### Results for films that contain titanium: mean nearest-neighbour distance and surface energy

For 12 films that contain titanium, I calculated the mean nearest-neighbour distance and surface energy with MACE-MPA-0, using MACE. The values are collected below.

| crystal | crystal structure | film | mean nearest-neighbour distance (Å) | surface energy (J/m²) |
|---|---|---|---|---|
| TiW(100) | Cmmm | 6.3 Å | 2.680 | 2.52 |
| TiW4(100) | C2/m | 6.4 Å | 2.677 | 3.61 |
| HfTiSiGe(010) | P2_1/m | 3.7 Å | 2.619 | 1.60 |
| TiWSi2(100) | Pmn2_1 | 4.0 Å | 2.550 | 1.63 |
| Ti2AlN(11-20) | P6_3/mmc | 7.4 Å | 2.195 | 2.18 |
| TiTaWC3(11-20) | P3m1 | 9.2 Å | 2.110 | 2.65 |
| HfTiN(100) | Pmn2_1 | 6.3 Å | 2.058 | 2.16 |
| HfTi2N3(10-10) | P-3m1 | 8.0 Å | 2.042 | 2.53 |
| Ti2O3(001) | Pnma | 12.3 Å | 2.001 | 1.47 |
| HfTiO4(010) | P2_12_12 | 10.2 Å | 1.906 | 1.01 |
| TiO2(001) | Pbcn | 7.3 Å | 1.872 | 0.94 |
| TiSiO4(010) | Cmmm | 9.4 Å | 1.826 | 0.92 |

The surface energy ranges from 0.92 J/m² for TiSiO4(010) to 3.61 J/m² for TiW4(100). As a rule, though not without exceptions, a larger mean nearest-neighbour distance goes together with a higher surface energy in this table. An exception is HfTiSiGe(010): its mean nearest-neighbour distance (2.619 Å) is larger than that of HfTi2N3(10-10) (2.042 Å), yet its surface energy (1.60 J/m²) is lower than that of HfTi2N3(10-10) (2.53 J/m²).